Point defects in crystals that contain nitrogen: calculated maximum atomic spin moment and defect formation energy

Using the unnamed code with PBEsol, I calculated the maximum atomic spin moment and defect formation energy of 8 point defects in crystals that contain nitrogen, as listed below.

| crystal | crystal structure | defect | max. spin moment of an atom (μB) | defect formation energy (eV) |
|---|---|---|---|---|
| Mg4Si2GeSnN8 | P1 | Si vacancy (site 1 of 2), cell of 31 atoms | 0.55 | 11.600 |
| AlIn5N6 | P3m1 | In vacancy (site 1 of 5), cell of 35 atoms | 0.57 | 6.595 |
| NiCN2 | Cmcm | C-on-Ni antisite, cell of 32 atoms | 1.21 | 2.381 |
| ScAlN2 | Pna2_1 | N vacancy (site 2 of 2), cell of 31 atoms | 0.08 | 4.739 |
| ScAl2N3 | P6_3mc | Sc interstitial, cell of 49 atoms | 0.18 | 5.376 |
| AlN | – | Al vacancy, sheet, cell of 31 atoms | 0.58 | 8.463 |
| Sc2GaIn2N5 | R3m | N interstitial, cell of 31 atoms | 0.13 | 2.833 |
| SiGe4SnN8 | I-4 | Ge vacancy, cell of 27 atoms | 0.57 | 8.028 |

I could not see any clear link between the defect formation energy and the maximum atomic spin moment in these results. All defects were treated as neutral, with energies referenced to exchanging atoms with the pure elements.